Films that contain selenium: electron affinity, ionisation energy and minimum direct gap

The table lists electron affinity, ionisation energy and minimum direct gap for 10 films that contain selenium. All values were calculated with PBE+D3(BJ) in GPAW 26.7.0. These calculations start from structures relaxed with PBE.

| crystal | crystal structure | film | electron affinity (eV) | ionisation energy (eV) | minimum direct gap (eV) |
|---|---|---|---|---|---|
| MgZnSe2(11-20) | P3m1 | 4.1 Å | 3.193 | 6.26 | 3.064 |
| Si2SeO3(0001) | – | 7 Å, Se at the surface | 3.608 | 6.09 | 2.484 |
| MgZn2SeS2(100) | I-4m2 | 8.0 Å | 3.728 | 6.04 | 2.308 |
| Cd3TeSeS(11-20) | P3m1 | 4.4 Å | 3.500 | 5.68 | 2.178 |
| Sb4Te3Se3(010) | C2/m | 4.2 Å | 3.364 | 4.86 | 1.590 |
| HgCdSe2(11-20) | P3m1 | 8.8 Å | 4.577 | 5.67 | 1.090 |
| BiSbSe3(100) | Pnma | 11.6 Å | 4.151 | 5.12 | 1.083 |
| BiSb3Te3Se3(010) | Cm | 8.3 Å | 3.746 | 4.68 | 1.060 |
| InCuSe2(110) | I-42d | 6.2 Å | 4.074 | 4.96 | 0.955 |
| HgSe(110) | zinc blende | 8.9 Å | 4.749 | 5.38 | 0.629 |

There is a tendency here. A larger minimum direct gap mostly means a smaller electron affinity. The tendency does not hold for Si2SeO3(0001) and Sb4Te3Se3(010). The minimum direct gap is 2.484 eV for Si2SeO3(0001) and 1.590 eV for Sb4Te3Se3(010). The electron affinity is 3.608 eV for Si2SeO3(0001) and 3.364 eV for Sb4Te3Se3(010), so larger for Si2SeO3(0001).